## Effective electron mass, volume per atom and minimum direct gap for a set of crystals of three elements

Here we collect calculated effective electron mass, volume per atom and minimum direct gap for 9 crystals of three elements. The calculations used PBE and were run in CP2K.

```
crystal            electron mass (mₑ)  volume per atom (Å³)  minimum direct gap (eV)
HgPb3Se4 (R-3m)                 0.188                 28.77                      0.4
Zr2Pb3S7 (I4/mmm)               0.289                 25.56                      1.1
NbGaO4 (Cmmm)                   0.564                 11.38                      1.5
ZrTiO4 (Pmn2_1)                 0.970                 19.25                      3.3
Sc2InF9 (Cmmm)                  1.114                 17.42                      5.4
ScAuO3 (C2/c)                   1.219                 13.36                      1.0
CaTi2O5 (Pmmn)                  1.249                 13.45                      3.0
VAlO4 (P-42_1m)                 1.662                  9.91                      1.0
TiSiO4 (I4_1md)                 2.010                  9.35                      1.5
```

Crystals with a larger volume per atom mostly have a smaller effective electron mass, though this is a tendency and not a strict rule. The trend does not hold for Sc2InF9 and NbGaO4. The volume per atom is 17.42 Å³ for Sc2InF9 and 11.38 Å³ for NbGaO4, while the effective electron mass is 1.114 mₑ and 0.564 mₑ respectively, so the effective electron mass of Sc2InF9 is larger. HgPb3Se4 has the largest volume per atom in the table (28.77 Å³), and TiSiO4 the smallest (9.35 Å³).

The volumes here come from PBE, which usually gives them slightly larger than measured. The densities are therefore slightly too low.